### The density of states near the Fermi level and mean nearest-neighbour distance of crystals of space group Cm

For 9 crystals of space group Cm, the density of states near the Fermi level and mean nearest-neighbour distance were calculated with optB88-vdW, using CP2K. The results are collected in the table that follows.

| crystal | DOS within 0.2 eV of the Fermi level (states/eV per atom) | mean nearest-neighbour distance (Å) |
|---|---|---|
| ReMoS4 | 0.504 | 2.4059 |
| TiW3Si5 | 0.374 | 2.5591 |
| ZrW3Si5 | 0.373 | 2.5874 |
| VWSi3Ge | 0.352 | 2.6031 |
| HfW3Si5 | 0.351 | 2.5827 |
| TiSn2Se3S3 | 0.210 | 2.5799 |
| Ge7Pb3 | 0.125 | 2.6136 |
| Si5C3 | 0.100 | 1.9538 |
| Ge7Sn3 | 0.090 | 2.5770 |

Among these crystals, ReMoS4 has the highest density of states near the Fermi level, at 0.504 states/eV per atom, and Ge7Sn3 the lowest, at 0.090 states/eV per atom. In this table, the mean nearest-neighbour distance and the density of states near the Fermi level show no clear relation to each other.